## Crystals of space group Pmm2: effective electron mass and volume per atom

This page collects the calculated effective electron mass and volume per atom of 12 crystals of space group Pmm2, obtained with LDA in VASP.

| crystal | electron mass (mₑ) | volume per atom (Å³) |
|---|---|---|
| KLaTi2O6 | 0.579 | 11.5 |
| Zr2TiGeO8 | 0.567 | 10.2 |
| Sc2AlInN4 | 0.539 | 10.7 |
| NbPb2BiO6 | 0.526 | 16.1 |
| Zr3GeO8 | 0.495 | 10.7 |
| KLiTa2O6 | 0.463 | 12.3 |
| RbLiTa2O6 | 0.460 | 12.5 |
| NaLiTa2O6 | 0.452 | 12.1 |
| Al6Sb2As3P | 0.379 | 24.0 |
| ZrHfPb2O6 | 0.317 | 13.9 |
| Zn2Cd2SeS3 | 0.116 | 22.0 |
| In4AsP3 | 0.027 | 25.4 |

A larger volume per atom tends to go with a smaller effective electron mass. One exception is NbPb2BiO6 compared with NaLiTa2O6: a larger volume per atom (16.1 Å³ against 12.1 Å³), but a larger effective electron mass (0.526 mₑ against 0.452 mₑ). Whether every one of these crystals can actually be made is not settled by such calculations. Some exist only on paper.